The table summarizes the formation energy and volume per atom computed for 15 crystals of four elements, using the PET-OMAD-S method as implemented in UPET. The mean atomic mass is not a calculated result but follows directly from the chemical formula.

| crystal | structure | formation energy (eV/atom) | mean atomic mass (u) | volume per atom (Å³) |
|---|---|---|---|---|
| CaScTlN2 | R3m | −0.9062 | 63.5 | 15.6 |
| ZrAgTeSe | R3m | −0.6120 | 101.4 | 22.9 |
| SnPb3Se2S2 | Pmm2 | −0.5101 | 120.3 | 26.7 |
| GaIn2SbP2 | P3m1 | −0.1083 | 80.5 | 26.4 |
| Mg2GeSnN4 | Pc | −0.5672 | 37.0 | 12.9 |
| Ba2ZrTiSe6 | P-3m1 | −1.5681 | 88.8 | 26.1 |
| Si2Ge4SnPb | P3m1 | 0.1685 | 84.1 | 25.5 |
| AlIn3Sb2N2 | Pmm2 | 0.0503 | 80.4 | 21.9 |
| Zn8Te4SeS3 | I-4m2 | −0.5455 | 75.5 | 23.8 |
| Ga2In2SbAs3 | Pmm2 | −0.1887 | 89.5 | 26.8 |
| Pb4TeSeS2 | Pm | −0.4567 | 137.4 | 29.1 |
| B3AsPN | P3m1 | −0.0952 | 25.4 | 10.4 |
| Ag2HgSiTe4 | I-42m | −0.0475 | 119.4 | 30.8 |
| ZrHf2Ta3N6 | P-62m | −1.6192 | 89.6 | 10.9 |
| Hf2TiWSi8 | C222 | −0.5489 | 67.8 | 14.6 |

The largest volume per atom is found for Ag2HgSiTe4 (30.8 Å³), the smallest for B3AsPN (10.4 Å³). A higher mean atomic mass is generally accompanied by a larger volume per atom, although the trend is not strict. An exception is provided by ZrHf2Ta3N6 and Zn8Te4SeS3: ZrHf2Ta3N6 has the higher mean atomic mass (89.6 u against 75.5 u), yet its volume per atom is smaller (10.9 Å³ against 23.8 Å³).